Defect formation energy and maximum gap near the Fermi level of tin vacancies

Calculations with r2SCAN in GPAW 26.7.0 gave the defect formation energy and maximum gap near the Fermi level of 9 tin vacancies, which are listed in the table.

<table>
<tr><th>crystal</th><th>crystal structure</th><th>defect</th><th>defect formation energy (eV)</th><th>max. gap near the Fermi level (eV)</th></tr>
<tr><td>GeSnSeS</td><td>R3m</td><td>Sn vacancy, cell of 27 atoms</td><td>0.6</td><td>0.5</td></tr>
<tr><td>TiSn3S8</td><td>R-3m</td><td>Sn vacancy, cell of 23 atoms</td><td>2.4</td><td>1.2</td></tr>
<tr><td>Sn3N4</td><td>Fd-3m</td><td>Sn vacancy (4-fold site), cell of 27 atoms</td><td>8.2</td><td>0.4</td></tr>
<tr><td>TiPtSn</td><td>half-Heusler</td><td>Sn vacancy, cell of 23 atoms</td><td>4.4</td><td>0.3</td></tr>
<tr><td>Sr2SnS4</td><td>Ama2</td><td>Sn vacancy, cell of 27 atoms</td><td>3.9</td><td>1.6</td></tr>
<tr><td>HfSn3O8</td><td>Pmmm</td><td>Sn vacancy (site 3 of 3), cell of 23 atoms</td><td>13.5</td><td>2.2</td></tr>
<tr><td>GeSn3O8</td><td>Pmmm</td><td>Sn vacancy (site 1 of 3), cell of 23 atoms</td><td>13.1</td><td>1.0</td></tr>
<tr><td>HfSn3S8</td><td>R-3m</td><td>Sn vacancy, cell of 23 atoms</td><td>2.9</td><td>1.2</td></tr>
<tr><td>GeSn2Te2Se</td><td>P3m1</td><td>Sn vacancy (next to 6 Te), cell of 23 atoms</td><td>0.7</td><td>0.6</td></tr>
</table>

In this set, the maximum gap near the Fermi level did not follow the defect formation energy in any clear way. The maximum gap near the Fermi level ranged from 0.3 eV for the Sn vacancy in TiPtSn to 2.2 eV for the Sn vacancy in HfSn3O8.

All defects were treated as neutral. Their energies refer to atoms exchanged with the pure elements.